# Calculated density of states near the Fermi level and c-axis product of resistivity and mean free path for crystals of two elements

Values of density of states near the Fermi level and c-axis product of resistivity and mean free path for 16 crystals of two elements follow. They were calculated with PBE in VASP 6.6.1.

| crystal | structure | DOS within 0.2 eV of the Fermi level (states/eV per atom) | c-axis product of resistivity and mean free path (×10⁻¹⁶ Ω m²) |
|---|---|---|---|
| HfC2 | P6/mmm | 0.3 | 10.2 |
| LuB2 | P6/mmm | 0.3 | 12.0 |
| Zn3In2 | R-3m | 0.3 | 11.3 |
| YB2 | P6/mmm | 0.3 | 14.4 |
| GaCu | P3m1 | 0.3 | 10.2 |
| Li2Ga | P6_3/mmc | 0.3 | 9.3 |
| YGa2 | P6/mmm | 0.4 | 17.9 |
| NiCu3 | I4/mmm | 0.5 | 7.7 |
| LaGa2 | P6/mmm | 0.5 | 21.3 |
| Ni2Ge3 | P-3m1 | 0.5 | 7.9 |
| TaAl2 | P6/mmm | 0.7 | 9.2 |
| AgW4 | I4/m | 0.8 | 8.1 |
| GaMo2 | P6_3/mmc | 0.9 | 14.2 |
| AlCo | R-3m | 0.9 | 14.7 |
| BaRu2 | P6/mmm | 1.0 | 24.9 |
| MnCo3 | P-6m2 | 1.4 | 8.3 |

Across the table, density of states near the Fermi level and c-axis product of resistivity and mean free path vary without a clear relation.